### Data brief: Young's modulus and minimum optical phonon frequency of crystals of three elements

Using MACE-MPA-0+D3(BJ) in MACE, the Young's modulus and minimum optical phonon frequency were calculated for 13 crystals of three elements, and the results are tabulated below.

| crystal | structure | Young's modulus (GPa) | min. optical phonon at Γ (cm⁻¹) |
|---|---|---|---|
| SiGe5N8 | I-4 | 248.46 | 149.89 |
| Li2MgO2 | P-3m1 | 202.90 | 288.76 |
| Ti3VO8 | Cm | 147.01 | 103.13 |
| B2PN | P-6m2 | 132.86 | -223.58 |
| Mg3Zn2Se5 | I4/mmm | 112.18 | 39.75 |
| Ge3As2P | C2/m | 72.38 | 55.34 |
| Zr3Se4S2 | C2/m | 62.03 | 58.55 |
| GaIn4As5 | R3m | 56.50 | 30.06 |
| Zn3Te2S | Cmc2_1 | 55.90 | 45.07 |
| MgZn4Te5 | R3m | 47.30 | 25.13 |
| LiAsBr4 | C2/m | 24.43 | -32.90 |
| AgAsBr4 | C2/m | 20.05 | -65.58 |
| SnPbI6 | R3 | 12.43 | 28.71 |

Of all the entries, Li2MgO2 has the highest minimum optical phonon frequency, at 288.76 cm⁻¹. The lowest minimum optical phonon frequency, -223.58 cm⁻¹, is found for B2PN. The Young's modulus and the minimum optical phonon frequency broadly move together: crystals with a higher Young's modulus generally have a higher minimum optical phonon frequency.

B2PN and Zn3Te2S run against this: B2PN has the higher Young's modulus (132.86 GPa against 55.90 GPa), yet its minimum optical phonon frequency is lower, -223.58 cm⁻¹ against 45.07 cm⁻¹. Crystals that contain magnesium (3 in the table) average 117.88 cm⁻¹ in minimum optical phonon frequency, and the rest 14.87 cm⁻¹. In the table of phonon frequencies, a negative value stands for an imaginary frequency. Any such value means the structure is unstable as given.